### Computed density and bulk modulus, crystals that contain gallium

Tblite was used with GFN1-xTB to calculate the density and bulk modulus of the 12 crystals that contain gallium tabulated below.

```
crystal	structure	density (g/cm³)	bulk modulus (GPa)
AlGa3SbP3	R3m	4.0	67.8
Al3Ga3SbP5	P3m1	3.5	69.5
Al4GaInP6	C222	3.0	70.7
Al2GaInAsP3	Pmm2	3.7	69.5
AlGaInP3	Cc	3.7	71.9
Al2Ga2SbAsP2	Pm	4.0	66.1
Al2Ga2InP5	Imm2	3.4	71.4
AlGa2P3	P3m1	3.2	69.2
ScAl4Ga2InP8	Pm	3.1	68.5
Ga4SbAs2P	Pm	4.9	59.4
Al4GaInB2P8	Pm	3.0	82.4
AlGa5As6	C222	4.8	51.6
```

As a rule, though not without exception, a higher bulk modulus is accompanied by a lower density in this set. AlGaInP3 and ScAl4Ga2InP8 go against this tendency. The bulk modulus of AlGaInP3 is higher (71.9 GPa compared with 68.5 GPa), but its density, at 3.7 g/cm³, is higher than the 3.1 g/cm³ of ScAl4Ga2InP8. AlGa3SbP3 (67.8 GPa) and ScAl4Ga2InP8 (68.5 GPa) are almost matched in bulk modulus, yet their density differs noticeably, at 4.0 g/cm³ and 3.1 g/cm³ respectively.